## Ionisation energy, surface energy and electron affinity computed for a set of films with (010) faces

Below are the ionisation energy, surface energy and electron affinity of 7 films with (010) faces. They were calculated with VASP 6.6.1, using PBEsol.

```
crystal          crystal structure    film  ionisation energy (eV)  surface energy (J/m²)  electron affinity (eV)
CdCu2SnO4(010)                C2/m   6.5 Å                    4.84                    0.8                   4.678
AlBN2(010)                  Pmn2_1  20.2 Å                    4.70                    5.7                   4.600
Ga3AlN4(010)                    Cm   4.7 Å                    5.59                    2.1                   4.125
AlIn2Cu3O6(010)               C2/m   9.5 Å                    4.22                    1.1                   3.864
NaLiY2Se4(010)                C2/m  10.1 Å                    4.67                    0.8                   3.296
CsRbCu2O4(010)                Amm2  10.2 Å                    3.50                    0.2                   3.019
Rb4PdPtC4(010)                C2/m   8.0 Å                    2.59                    0.4                   1.825
```

Ga3AlN4(010) had the highest ionisation energy in the table (5.59 eV), and Rb4PdPtC4(010) had the lowest ionisation energy (2.59 eV). As a tendency, the electron affinity was larger for crystals with a higher ionisation energy. Against this tendency, the electron affinity of Ga3AlN4(010) (4.125 eV) was smaller than that of CdCu2SnO4(010) (4.678 eV), even though its ionisation energy was higher (5.59 eV against 4.84 eV).